## Calculated values for crystals that contain tungsten, Poisson's ratio, mean nearest-neighbour distance and Young's modulus

The following table gives calculated Poisson's ratio, mean nearest-neighbour distance and Young's modulus for 9 crystals that contain tungsten. The calculations used rVV10 and were carried out in the unnamed code. The mean atomic mass follows from the formula, so it does not depend on the method used.

| crystal | Poisson's ratio | mean nearest-neighbour distance (Å) | mean atomic mass (u) | Young's modulus (GPa) |
|---|---|---|---|---|
| WTe2 (CdI2 type) | 0.2757 | 2.78 | 146.3 | 53 |
| WTeSe (P6_3mc) | 0.2211 | 2.65 | 130.1 | 78 |
| W3Te4S2 (P1) | 0.2590 | 2.58 | 125.1 | 61 |
| WSnTeS3 (P2_1/m) | 0.3733 | 2.54 | 87.7 | 25 |
| Ag2WSe4 (I-42m) | 0.2722 | 2.48 | 102.2 | 34 |
| TaWS4 (P-6m2) | 0.2687 | 2.47 | 82.2 | 81 |
| NbWMo2S8 (P-6m2) | 0.2608 | 2.45 | 60.4 | 82 |
| WSe3 (Cmcm) | 0.2568 | 2.42 | 105.2 | 50 |
| CrW2MoO12 (Cm) | 0.2132 | 1.75 | 44.2 | 102 |

- The largest mean nearest-neighbour distance in the table belongs to WTe2, and the smallest mean nearest-neighbour distance belongs to CrW2MoO12.
- The table shows a positive tendency between mean nearest-neighbour distance and mean atomic mass. A larger mean nearest-neighbour distance mostly comes with a higher mean atomic mass.
- A counterexample: WSnTeS3 (mean nearest-neighbour distance 2.54 Å, mean atomic mass 87.7 u) and WSe3 (mean nearest-neighbour distance 2.42 Å, mean atomic mass 105.2 u). The mean nearest-neighbour distance of WSnTeS3 is larger, yet its mean atomic mass is lower.